Below are minimum direct gaps for 7 crystals that contain sulfur, as obtained from calculations with optB88-vdW in VASP 6.6.1. Prior to these calculations, all structures had been relaxed with r2SCAN+rVV10. Unlike the other columns, the mean atomic mass does not come from the calculations but from the formula.

\begin{tabular}{lrrr}
\hline
crystal & structure & minimum direct gap (eV) & mean atomic mass (u) \\
\hline
Mo4Te5S3 & Cm & 1.019 & 93 \\
PtS2 & P6\_3mc & 1.056 & 86 \\
HfPtS4 & C2/m & 0.839 & 84 \\
PtSnS4 & C2/m & 1.344 & 74 \\
Ge2SeS & Pm & 1.015 & 64 \\
TiPtS4 & C2/m & 0.419 & 62 \\
MgSnS2 & P4/nmm & 1.042 & 52 \\
\hline
\end{tabular}

Sorting the entries by mean atomic mass does not produce any clear trend in minimum direct gap. The minimum direct gap ranges from 0.419 eV for TiPtS4 to 1.344 eV for PtSnS4.